### Computed volume per atom, density and formation energy of crystals that contain phosphorus

For 9 crystals that contain phosphorus, the volume per atom, density and formation energy were calculated with LDA in SIESTA 5.4.2 and collected in the table below. The mean atomic mass was worked out from the formula and was not part of the computed results.

| crystal | structure | volume per atom (Å³) | density (g/cm³) | mean atomic mass (u) | formation energy (eV/atom) |
|---|---|---|---|---|---|
| ReMoP2Cl2 | P-6m2 | 16.0 | 7.187 | 69.17 | -0.0019 |
| Ga3BiP2 | I-4m2 | 23.2 | 5.716 | 80.02 | -0.1471 |
| Al2In3Sb3P2 | Imm2 | 28.1 | 4.874 | 82.57 | -0.1510 |
| WMoP2Cl2 | P-6m2 | 16.5 | 6.934 | 68.77 | -0.3835 |
| BaAgP | P6_3/mmc | 24.4 | 6.255 | 92.06 | -0.8237 |
| YSc3In2P3N3 | C2/m | 16.8 | 4.846 | 49.03 | -1.0707 |
| ZrRuP | P-62m | 14.8 | 8.364 | 74.42 | -1.2279 |
| TiP | rock salt | 14.7 | 4.460 | 39.42 | -1.2284 |
| Sr2InPO6 | Fm-3m | 11.2 | 6.193 | 41.70 | -2.7378 |

Of all entries, Al2In3Sb3P2 had the largest volume per atom, at 28.1 Å³, and Sr2InPO6 the smallest, at 11.2 Å³. Where the volume per atom was larger, the mean atomic mass was mostly higher too. Not every pair followed it. YSc3In2P3N3 had a larger volume per atom than ZrRuP (16.8 Å³ against 14.8 Å³), but a mean atomic mass of 49.03 u, which was lower than the 74.42 u of ZrRuP. ZrRuP and TiP had nearly the same volume per atom (14.8 Å³ and 14.7 Å³) but clearly different mean atomic masses (74.42 u and 39.42 u).